Calculated mean nearest-neighbour distance and formation energy of crystals that contain niobium

This table summarizes calculated values of mean nearest-neighbour distance and formation energy for 7 crystals that contain niobium. Each value comes from RPBE, as implemented in SIESTA 5.4.2.

| crystal | structure | mean nearest-neighbour distance (Å) | formation energy (eV/atom) |
|---|---|---|---|
| NbMo7 | C2/m | 2.76 | -0.05 |
| NbP | P6_3/mmc | 2.47 | -0.58 |
| HfNbCo4Si4 | Cmmm | 2.37 | -0.60 |
| NbMoN2 | P6_3/mmc | 2.22 | -0.79 |
| NbP | NiAs type | 2.56 | -0.95 |
| TaNbO4 | P2_1/c | 2.04 | -2.52 |
| TaNbO5 | Pmn2_1 | 1.88 | -2.73 |

A larger mean nearest-neighbour distance generally goes along with a higher formation energy in this set. Not every pair follows this pattern. Although NbP (NiAs type) has a larger mean nearest-neighbour distance than HfNbCo4Si4, 2.56 Å versus 2.37 Å, its formation energy of -0.95 eV/atom is lower than that of HfNbCo4Si4, which is -0.60 eV/atom. Among these crystals, NbMo7 has the highest formation energy, at -0.05 eV/atom, while TaNbO5 has the lowest, at -2.73 eV/atom.